PBEsol calculations performed in GPAW provide the formation energy and band gap of the 13 crystals that contain oxygen collected here.

```
crystal                formation energy (eV/atom)  band gap (eV)
HfTaO4 (P4/mmm)                            −2.935           0.00
Ba2Zr3NbPb2O12 (I4mm)                      −2.816           0.00
TiSi3O8 (Fmm2)                             −2.805           4.30
Ca2TiSnO6 (I4/m)                           −2.744           3.20
TiNb2WO8 (Pmmm)                            −2.536           0.00
HfV3O8 (P-4m2)                             −2.456           0.00
Sr2TiBiO6 (Fm-3m)                          −2.435           0.00
CaSc2GeO6 (Fm-3m)                          −2.150           0.00
NaYPb2O6 (P4/mmm)                          −1.495           0.00
Co3O4 (Fd-3m)                              −1.041           0.19
ZnNiO2 (R-3m)                              −0.939           0.24
ZnAg2SnO4 (P-3m1)                          −0.775           0.00
Na3Ag3I2O2 (P-4m2)                         −0.756           0.44
```

Among these crystals, Na3Ag3I2O2 has the highest formation energy (−0.756 eV/atom) and HfTaO4 the lowest formation energy (−2.935 eV/atom). Within this set, the formation energy gives no useful indication of the band gap. The mean formation energy is −2.630 eV/atom for the 4 crystals that contain titanium and −1.707 eV/atom for all other crystals in the table. Ba2Zr3NbPb2O12 and TiSi3O8 have nearly the same formation energy (−2.816 eV/atom and −2.805 eV/atom) but clearly different band gaps (0.00 eV and 4.30 eV). With PBEsol, calculated band gaps are usually smaller than the measured values.